The table below lists the Fermi velocity and density of states near the Fermi level of 10 crystals of three elements, all calculated at the optB86b-vdW level with VASP. Before these calculations, the structures were relaxed using PBE.

| crystal | structure | mean Fermi velocity (×10⁵ m/s) | DOS within 0.2 eV of the Fermi level (states/eV per atom) |
|---|---|---|---|
| MnCo2Pd | P4mm | 2.9 | 0.771 |
| NbCoSi2 | Pmmm | 3.0 | 0.760 |
| NbBiTe2 | P-3m1 | 3.3 | 0.947 |
| Al2FeRu | P4/mmm | 3.4 | 0.959 |
| TaCoSi2 | Pmmm | 3.4 | 0.730 |
| NbGaTe2 | P-3m1 | 3.6 | 0.357 |
| TiTaSi2 | R-3m | 4.0 | 0.622 |
| CoNiAs2 | P-3m1 | 4.4 | 0.690 |
| AlNiCu2 | P2/m | 5.4 | 0.440 |
| Mg2NiAu | P4/mmm | 6.8 | 0.453 |

In most cases, the crystal with the higher Fermi velocity of a given pair is the one with the lower density of states near the Fermi level. Compare Al2FeRu with NbCoSi2. With 3.4 ×10⁵ m/s against 3.0 ×10⁵ m/s, Al2FeRu has a higher Fermi velocity, yet its density of states near the Fermi level of 0.959 states/eV per atom is higher than the 0.760 states/eV per atom of NbCoSi2. The tendency is also broken by CoNiAs2 and NbGaTe2. Of the two, CoNiAs2 has the higher Fermi velocity, 4.4 ×10⁵ m/s as against 3.6 ×10⁵ m/s, while its density of states near the Fermi level (0.690 states/eV per atom) is nonetheless higher than that of NbGaTe2 (0.357 states/eV per atom). The density of states near the Fermi level ranges from 0.357 states/eV per atom for NbGaTe2 to 0.959 states/eV per atom for Al2FeRu.